Calculated values of volume per atom, longitudinal speed of sound and Debye temperature follow for 11 crystals that contain antimony. Method: PET-OMAD-S. Program: UPET.

```
crystal         structure  volume per atom (Å³)  longitudinal speed of sound (km/s)  elastic Debye temperature (K)
B6Sb                 R-3m                  10.2                               8.622                            811
SrSb2O6             P-31m                  14.6                               5.307                            391
Nb6GaSb             P-4m2                  17.4                               5.229                            348
TaSbO5               Cmmm                  18.6                               6.481                            424
AuSbS2               R-3m                  19.8                               3.602                            142
AlGa10SbP12            P1                  20.7                               5.190                            315
GaInSbP3             P3m1                  24.4                               3.979                            206
Mg3Sb2P4            P-43m                  25.0                               4.414                            174
CaAuSb       half-Heusler                  25.1                               3.625                            227
GaInSb2              Ima2                  31.5                               3.616                            211
Ca2SbCl              P3m1                  32.8                               3.709                            176
```

B6Sb has the highest longitudinal speed of sound in the table, at 8.622 km/s, and AuSbS2 the lowest, at 3.602 km/s. A higher longitudinal speed of sound tends to go with a higher Debye temperature, though not in every case. One exception: Mg3Sb2P4 has a higher longitudinal speed of sound than CaAuSb, 4.414 km/s against 3.625 km/s, but a lower Debye temperature, 174 K against 227 K.